For 9 crystals of space group Cm, the Poisson's ratio, formation energy and Debye temperature were calculated in MACE at the MACE-MPA-0 level and are listed below.

```
crystal         Poisson's ratio  formation energy (eV/atom)  elastic Debye temperature (K)
ScAlGa4N6                  0.27                     -0.8481                          595.1
MgTi2ZnO6                  0.30                     -2.7618                          513.8
NaZrTiBiO6                 0.31                     -2.5876                          299.6
AlGaS3                     0.31                     -0.7973                          384.4
AlIn5P6                    0.31                     -0.2887                          306.6
Mg2Zn3CdTe2Se4             0.32                     -0.7893                          217.0
Mg4Zn3HgTe6Se2             0.33                     -0.6986                          192.4
Al3Sb3As4P2                0.33                     -0.1282                          247.2
Fe2Ni2Pt                   0.34                     -0.0747                          353.0
```

- At the top of the formation energy range sits Fe2Ni2Pt with -0.0747 eV/atom. At the bottom is MgTi2ZnO6 with -2.7618 eV/atom.
- As a general tendency, a higher formation energy goes with a higher Poisson's ratio in this table.
- Against the tendency, AlIn5P6 shows a higher formation energy than Mg2Zn3CdTe2Se4 (-0.2887 eV/atom vs. -0.7893 eV/atom), while its Poisson's ratio is lower (0.31 vs. 0.32).